Minimum direct gap, lattice parameter a and density of crystals with the spinel structure

These are calculated values, not measured ones: minimum direct gap, lattice parameter a and density for 12 crystals with the spinel structure, computed with LDA using CP2K 2026.2.

<table>
<tr><th>crystal</th><th>minimum direct gap (eV)</th><th>a (Å)</th><th>density (g/cm³)</th></tr>
<tr><td>Sc2CdS4</td><td>0.662</td><td>10.59</td><td>3.703</td></tr>
<tr><td>Y2CdS4</td><td>0.827</td><td>11.03</td><td>4.138</td></tr>
<tr><td>In2CdS4</td><td>1.174</td><td>10.79</td><td>4.972</td></tr>
<tr><td>MgSc2S4</td><td>1.288</td><td>10.51</td><td>2.777</td></tr>
<tr><td>La2MgS4</td><td>1.303</td><td>11.51</td><td>3.748</td></tr>
<tr><td>Ga2CdS4</td><td>1.545</td><td>10.30</td><td>4.616</td></tr>
<tr><td>ZnAl2Se4</td><td>1.609</td><td>10.48</td><td>5.024</td></tr>
<tr><td>Ge2SiN4</td><td>1.770</td><td>8.00</td><td>5.960</td></tr>
<tr><td>Mg2SnO4</td><td>2.444</td><td>8.50</td><td>4.997</td></tr>
<tr><td>CdAl2O4</td><td>2.845</td><td>8.32</td><td>5.322</td></tr>
<tr><td>ZnAl2O4</td><td>4.185</td><td>8.01</td><td>4.734</td></tr>
<tr><td>MgAl2O4</td><td>5.336</td><td>8.04</td><td>3.638</td></tr>
</table>

The extremes of the minimum direct gap are MgAl2O4 at 5.336 eV and Sc2CdS4 at 0.662 eV. There is a tendency for the lattice parameter a to be smaller where the minimum direct gap is larger.

The trend breaks for La2MgS4 and Sc2CdS4. Although La2MgS4 has the larger minimum direct gap of the two (1.303 eV and 0.662 eV), its lattice parameter a is larger, at 11.51 Å against 10.59 Å. The same happens with CdAl2O4 and Ge2SiN4. Although CdAl2O4 has the larger minimum direct gap, 2.845 eV against 1.770 eV, its lattice parameter a of 8.32 Å is larger than that of Ge2SiN4, which is 8.00 Å.